In the table below, 16 crystals of space group Amm2 that contain oxygen are listed together with their volume per atom, formation energy and minimum direct gap, which were calculated with PBE using Quantum ESPRESSO. The mean atomic mass in the table is not a result of the calculations but follows from the formula.

| crystal | mean atomic mass (u) | volume per atom (Å³) | formation energy (eV/atom) | minimum direct gap (eV) |
|---|---|---|---|---|
| MgCd2PbO4 | 65 | 17.38 | -1.308 | 1.597 |
| ScNbPb2O6 | 65 | 14.35 | -2.300 | 2.873 |
| PbTiO3 | 61 | 13.06 | -2.288 | 2.654 |
| ZrHf2GeO8 | 54 | 11.29 | -2.889 | 2.507 |
| Ba2TiSnO6 | 54 | 14.11 | -2.631 | 2.349 |
| KTaO3 | 54 | 13.01 | -2.658 | 2.980 |
| NaTaO3 | 50 | 12.53 | -2.634 | 3.256 |
| ZrHf2SiO8 | 50 | 11.27 | -3.067 | 3.692 |
| Ca2HfSnO6 | 47 | 13.94 | -2.686 | 3.062 |
| LiTaO3 | 47 | 12.48 | -2.622 | 3.767 |
| Zr2HfTiO8 | 45 | 11.17 | -3.234 | 2.943 |
| SrTi2SnO6 | 40 | 13.86 | -2.726 | 1.860 |
| Zr3GeO8 | 40 | 11.39 | -2.844 | 2.601 |
| CaZn3O4 | 38 | 14.14 | -1.718 | 1.316 |
| SrTiO3 | 37 | 12.32 | -3.152 | 2.579 |
| MgV2SnO8 | 31 | 12.49 | -1.956 | 0.897 |

A larger volume per atom tends to go with a higher formation energy in this table. This does not hold for Ca2HfSnO6 and MgV2SnO8. The volume per atom of Ca2HfSnO6 is larger (13.94 Å³ against 12.49 Å³), but its formation energy is lower (-2.686 eV/atom against -1.956 eV/atom). Taken together, the 4 crystals that contain zirconium give a mean volume per atom of 11.28 Å³, the remaining ones a mean of 13.64 Å³.